For 8 crystals of space group P-43m, the lattice parameter a, formation energy and band gap were calculated in VASP 6.6.1 with PBEsol+D3(BJ), and the table collects the results. The mean atomic mass came from the formula, not from the calculations.

```
crystal   a (Å)  formation energy (eV/atom)  mean atomic mass (u)  band gap (eV)
Al4AsP3    5.48                      -0.470                  34.5            1.1
Al4As3P    5.58                      -0.396                  45.5            1.2
Al4SbAs3   5.75                      -0.251                  56.8            0.6
Cd4Se3S    5.96                      -0.516                  89.8            0.6
In4SbAs3   6.14                      -0.075                 100.7            0.0
Cd4Te3S    6.25                      -0.346                 108.1            0.6
Cd3PbTe4   6.60                      -0.158                 131.9            0.4
Hg3PbTe4   6.62                       0.009                 164.9            0.0
```

On the whole, the band gap fell as the formation energy rose, though not in every case. A counterexample was Al4As3P compared with Cd4Se3S. Its formation energy of -0.396 eV/atom exceeded the -0.516 eV/atom of Cd4Se3S, but its band gap of 1.2 eV was larger than the 0.6 eV of Cd4Se3S.

The band gaps from PBEsol+D3(BJ) are, as usual for this method, smaller than measured ones.